Electron affinity, minimum direct gap and ionisation energy across a set of films with (10-10) faces

The table lists 8 films with (10-10) faces together with their electron affinity, minimum direct gap and ionisation energy, as calculated with PBEsol in VASP.

```
crystal             crystal structure                     film  electron affinity (eV)  minimum direct gap (eV)  ionisation energy (eV)
Ba3ICl5(10-10)                      –   14 Å, I at the surface                    2.91                     3.54                   6.415
Al3GaB2N6(10-10)                    –    9 Å, B at the surface                    3.04                     3.22                   6.253
NaLi2H3(10-10)                  P-3m1                    7.9 Å                    1.40                     2.71                   3.508
C(10-10)                     P6_3/mmc          6.5 Å, H-capped                    0.89                     2.34                   3.231
AlGa4N5(10-10)                      –  14 Å, Al at the surface                    3.76                     1.83                   5.500
AgCl(10-10)                  wurtzite                    3.6 Å                    3.78                     1.80                   5.580
Mg3Zn2CdTe6(10-10)               P31m                   20.1 Å                    3.80                     1.70                   5.502
Zn2SeS(10-10)                  P6_3mc                   16.8 Å                    4.02                     1.50                   5.521
```

None of the other crystals reaches the electron affinity of Zn2SeS(10-10), which is 4.02 eV, and none goes below that of C(10-10), which is 0.89 eV. As a rough rule here, the larger the electron affinity, the smaller the minimum direct gap. A case that breaks the pattern is Ba3ICl5(10-10) next to C(10-10). Its electron affinity is larger, 2.91 eV compared with 0.89 eV, and still its minimum direct gap is larger, 3.54 eV compared with 2.34 eV.